For 10 crystals that contain tantalum, the table gives the densities of states near the Fermi level as we calculate them with optB88-vdW, using SIESTA. All structures have already been relaxed with PBEsol, and we use them as they are. The mean atomic mass does not come from the calculations: it follows from the formula.

```
crystal,DOS within 0.2 eV of the Fermi level (states/eV per atom),mean atomic mass (u)
TaNbAl6 (P-6m2),0.48,54.47
ZrTi2TaSi4 (Cmmm),0.57,60.03
TaNb4C5 (P-6m2),0.80,61.26
TiTaC2 (R3m),0.35,63.21
Ca3TaAs2C (P-6m2),0.55,66.15
Ta2NbCN2 (P-6m2),0.39,82.47
Ta3NbC4 (I4/mmm),0.32,85.47
TaNbAsP (Imm2),0.16,94.94
Ta2WCN2 (P-6m2),0.27,97.63
Ta2NbGe6 (C222),0.38,98.95
```

As a tendency, the table pairs a higher mean atomic mass with a lower density of states near the Fermi level. TaNb4C5 and TaNbAl6 go against this tendency: TaNb4C5 has the higher mean atomic mass (61.26 u against 54.47 u), yet its density of states near the Fermi level is higher, 0.80 states/eV per atom against 0.48 states/eV per atom.

The comparison of Ta2NbCN2 with TiTaC2 gives a further exception. Although Ta2NbCN2 has the higher mean atomic mass, with 82.47 u against 63.21 u, its density of states near the Fermi level (0.39 states/eV per atom) is higher than the value for TiTaC2 (0.35 states/eV per atom). TaNbAsP gives the lowest density of states near the Fermi level we find in this table, 0.16 states/eV per atom, while TaNb4C5 gives the highest density of states near the Fermi level, 0.80 states/eV per atom.